The calculated density and volume per atom of a set of crystals that contain tellurium

Using PBE in GPAW 26.7.0, we calculated the density and volume per atom of 18 crystals that contain tellurium, and the results are collected in the table below. The figure for mean atomic mass is no product of the calculations: the formula fixes it.

| crystal | structure | density (g/cm³) | mean atomic mass (u) | volume per atom (Å³) |
|---|---|---|---|---|
| Pb6Te5O | C2/m | 7.9 | 158.10 | 33.12 |
| Pb2TeSe | Cm | 7.6 | 155.24 | 33.75 |
| Hg4TeSe3 | P3m1 | 7.5 | 145.86 | 32.30 |
| HgSnTeSe | Ima2 | 7.3 | 131.47 | 29.75 |
| GeSnBiSb3Te8 | Pm | 6.7 | 127.60 | 31.85 |
| CaPbTe2 | P4/mmm | 6.1 | 125.62 | 34.21 |
| NaLiAu2Te2 | P-3m1 | 7.3 | 113.18 | 25.71 |
| Cd3Te2Se | Imm2 | 5.5 | 111.90 | 33.65 |
| MgHgTeSe | P3m1 | 5.5 | 107.87 | 32.34 |
| Cd2TeSe | Cm | 5.5 | 107.85 | 32.65 |
| MgCd2Te3 | P3m1 | 4.9 | 105.32 | 35.35 |
| Cd2TeS | Cm | 5.2 | 96.12 | 30.60 |
| Cu2Te | Imm2 | 6.5 | 84.90 | 21.54 |
| Sc2Te2Se | P-6m2 | 4.6 | 84.82 | 30.68 |
| Zn2TeSe | Cm | 5.3 | 84.33 | 26.33 |
| Zn2TeSe | Pmn2_1 | 5.3 | 84.33 | 26.30 |
| Cd6TeS5 | P3m1 | 4.9 | 80.20 | 27.41 |
| Zn2TeS | P3m1 | 4.9 | 72.60 | 24.59 |

No crystal in the table has a density above that of Pb6Te5O, which comes to 7.9 g/cm³, and none falls below that of Sc2Te2Se, at 4.6 g/cm³. As a loose trend, the mean atomic mass is higher in those crystals whose density is higher.

The trend is not without exceptions. The density of Zn2TeSe (Cm) is higher than that of MgCd2Te3, 5.3 g/cm³ compared with 4.9 g/cm³, but the mean atomic mass of Zn2TeSe (Cm) is lower: 84.33 u against 105.32 u. Heavier atoms do not guarantee a denser crystal. MgCd2Te3 has them, yet its volume per atom, 35.35 Å³, is enough larger than that of Zn2TeSe (Cm), 26.33 Å³, to leave it the less dense of the two. The same thing happens with Cu2Te and Cd3Te2Se, whose densities are 6.5 g/cm³ and 5.5 g/cm³ respectively. Despite the higher density, Cu2Te ends up with a mean atomic mass of 84.90 u, which is lower than the 111.90 u of Cd3Te2Se. The volume per atom explains why Cd3Te2Se falls behind Cu2Te on density despite its heavier atoms. At 33.65 Å³ against 21.54 Å³, the extra room more than offsets the extra mass. If the table is split in two, the 3 crystals that contain lead average 7.2 g/cm³ in density, while the remaining ones average 5.8 g/cm³. PBE typically predicts slightly larger volumes than experiment, and hence slightly lower densities.